### Computed values of ionisation energy, band gap and electron affinity for films with (10-10) faces

For 11 films with (10-10) faces, the ionisation energy, band gap and electron affinity were calculated with HSE06@PBE, using GPAW. The results are given in the table below. Before these calculations, the structures were relaxed with r2SCAN.

| crystal | crystal structure | film | ionisation energy (eV) | band gap (eV) | electron affinity (eV) |
|---|---|---|---|---|---|
| NaLaTe2(10-10) | R-3m | 4.0 Å | 4.783 | 1.7 | 3.09 |
| ZnS(10-10) | P6_3mc | 10.9 Å | 5.870 | 2.1 | 3.77 |
| AlGaInAs3(10-10) | P6_3mc | 3.5 Å | 5.551 | 2.3 | 3.25 |
| ZnSe(10-10) | P6_3mc | 10.4 Å | 6.250 | 2.4 | 3.82 |
| AlGa5N6(10-10) | P31m | 4.8 Å | 6.378 | 2.6 | 3.81 |
| AlP(10-10) | wurtzite | 6.7 Å | 6.235 | 2.7 | 3.57 |
| ZnO(10-10) | wurtzite | 8.4 Å | 7.238 | 2.7 | 4.57 |
| KAgBr2(10-10) | P-3m1 | 3.7 Å | 6.314 | 3.6 | 2.72 |
| CsCdBr3(10-10) | P6_3/mmc | 19.8 Å | 6.532 | 4.1 | 2.43 |
| MgO(10-10) | wurtzite | 11.4 Å | 6.734 | 4.5 | 2.23 |
| SiO2(10-10) | R32 | 4.6 Å | 8.450 | 5.7 | 2.77 |

The highest ionisation energy in the table belongs to SiO2(10-10), at 8.450 eV, and the lowest to NaLaTe2(10-10), at 4.783 eV. In most cases, the crystals with a larger band gap are also those with a higher ionisation energy. An exception is found in CsCdBr3(10-10) and ZnO(10-10): although the band gap of CsCdBr3(10-10) is larger (4.1 eV against 2.7 eV), its ionisation energy is lower than that of ZnO(10-10) (6.532 eV against 7.238 eV). Averaged over the 3 crystals that contain oxygen, the ionisation energy is 7.474 eV. For the remaining crystals the mean is 5.989 eV.